Calculations with rev-vdW-DF2 in VASP 6.6.1 supply the formation energy and volume per atom of the 14 crystals that contain vanadium shown below. The mean atomic mass is not a result of the calculations. It follows directly from the chemical formula.

```
crystal,structure,formation energy (eV/atom),mean atomic mass (u),volume per atom (Å³)
VPtS4,P2/m,-0.647,62.38,18.061
VCrN2Cl2,P-6m2,-0.445,33.64,15.633
Zr2HfVSe8,P3m1,-1.161,86.97,23.675
HfV3Si4,Pm,-0.440,55.46,14.150
V2InN,P6_3/mmc,-0.697,57.68,13.055
V2Ge2SnC,P3m1,0.376,62.98,17.100
Ta5V,Cmmm,0.035,159.28,17.234
VInPb2O6,Pmm2,-1.841,67.62,14.711
V3WTe2Se6,P3m1,-0.558,88.81,21.440
V2Mo2Se7S,P3m1,-0.739,73.22,19.904
VMoTeSe3,P3m1,-0.578,85.23,21.363
Nb3VC4,Pm-3m,-0.504,47.21,10.855
NbVSe4,R3m,-0.780,76.62,20.536
VClO,Pmmn,-1.966,34.13,16.184
```

The values of the formation energy and those of the volume per atom vary independently of one another, as far as this table shows. The highest formation energy in the table belongs to V2Ge2SnC (0.376 eV/atom). The lowest is that of VClO (-1.966 eV/atom).

It should be borne in mind that such calculations do not establish whether all these crystals can be made. Some of them are purely hypothetical.